The table lists the volume per atom, density and maximum zone-centre phonon frequency without LO shift of 10 crystals of two elements, calculated with LDA in CP2K.

```
crystal,structure,volume per atom (Å³),density (g/cm³),"max. phonon at Γ, no LO shift (cm⁻¹)"
Bi2Se3,R-3m,27.2,8.0,180.22
MnGa,P4/mmm,12.4,8.3,282.74
MnFe,WC type,9.8,9.4,285.95
ZrCo2,cubic Laves,12.8,9.1,325.80
ZnS,P6_3mc,18.7,4.3,352.26
MnO,rock salt,9.8,6.0,393.27
Si5Sn3,P-43m,24.1,4.3,434.70
SiSe2,P3_121,24.0,4.3,435.09
Si7Sn,R3,18.9,3.5,475.10
SiGe3,P2_1/m,21.2,4.8,476.91
```

Of all entries, SiGe3 gave the highest maximum zone-centre phonon frequency without LO shift (476.91 cm⁻¹) and Bi2Se3 the lowest (180.22 cm⁻¹). Crystals with a higher density mostly had a lower maximum zone-centre phonon frequency without LO shift. MnFe and Bi2Se3 went against this tendency. MnFe had the higher density (9.4 g/cm³ against 8.0 g/cm³), yet its maximum zone-centre phonon frequency without LO shift (285.95 cm⁻¹) was higher than that of Bi2Se3 (180.22 cm⁻¹). The 4 crystals that contain silicon had a mean maximum zone-centre phonon frequency without LO shift of 455.45 cm⁻¹. The others had a mean of 303.37 cm⁻¹.